## Calculated density and mean nearest-neighbour distance of crystals that contain bromine

The density and mean nearest-neighbour distance in this table belong to 11 crystals that contain bromine and result from calculations with PBEsol+D3 in GPAW 26.7.0. The mean atomic mass is not a result of the calculations. It follows directly from the formula.

```
crystal                     density (g/cm³)  mean nearest-neighbour distance (Å)  mean atomic mass (u)
K2SrH2Br2 (P4/mmm)                    2.546                                2.806                    47
BeBrCl (Ima2)                         2.979                                2.079                    41
LiBr (wurtzite)                       3.045                                2.486                    43
Be2Br3Cl (Cm)                         3.353                                2.106                    49
BeBr2 (Ibam)                          3.722                                2.187                    56
Ga2PBr (R3m)                          4.125                                2.478                    63
CsGeBr3 (cubic perovskite)            4.586                                2.947                    89
Cs2CdPbBr6 (Fm-3m)                    4.957                                2.989                   106
CsCdBr3 (cubic perovskite)            4.971                                2.952                    97
CsCdI2Br (Pmmm)                       5.210                                3.063                   116
CuSbBr4 (P2/m)                        5.273                                2.637                    84
```

You can see a tendency for the mean atomic mass to be higher where the density is higher. CuSbBr4 does not fit this tendency: its density is higher than that of Cs2CdPbBr6 (5.273 g/cm³ against 4.957 g/cm³), yet its mean atomic mass is lower, 84 u against 106 u. The volume per atom decides the comparison here. It reaches 35.668 Å³ in Cs2CdPbBr6 but only 26.499 Å³ in CuSbBr4, so Cs2CdPbBr6 ends up less dense even with its heavier atoms. The density is 5.210 g/cm³ for CsCdI2Br and 5.273 g/cm³ for CuSbBr4, almost equal. The mean atomic mass, however, is 116 u for CsCdI2Br and 84 u for CuSbBr4. CuSbBr4 has the highest density in the table, 5.273 g/cm³, and K2SrH2Br2 has the lowest, 2.546 g/cm³. Split the table into the 4 crystals that contain caesium and the rest. The mean density is 4.931 g/cm³ in the first group and 3.578 g/cm³ in the second.